Below are 7 crystals that contain mercury with their elastic constant C11 and Poisson's ratio. The values come from calculations with revPBE, run in SIESTA 5.4.2.

```
crystal	C11 (GPa)	Poisson's ratio
LiHg (CsCl type)	60.45	0.214
K4HgAs2 (R-3m)	30.59	0.317
Li3Hg (Fm-3m)	36.88	0.337
CsHg4As3 (P4/mmm)	51.83	0.339
LaHg (CsCl type)	64.85	0.354
HgS (rock salt)	112.01	0.368
HgO (zinc blende)	88.93	0.478
```

The Poisson's ratio and the elastic constant C11 tend to rise together. A higher Poisson's ratio mostly goes with a higher elastic constant C11. One exception is Li3Hg. It has a higher Poisson's ratio than LiHg (0.337 against 0.214), but a lower elastic constant C11 (36.88 GPa against 60.45 GPa).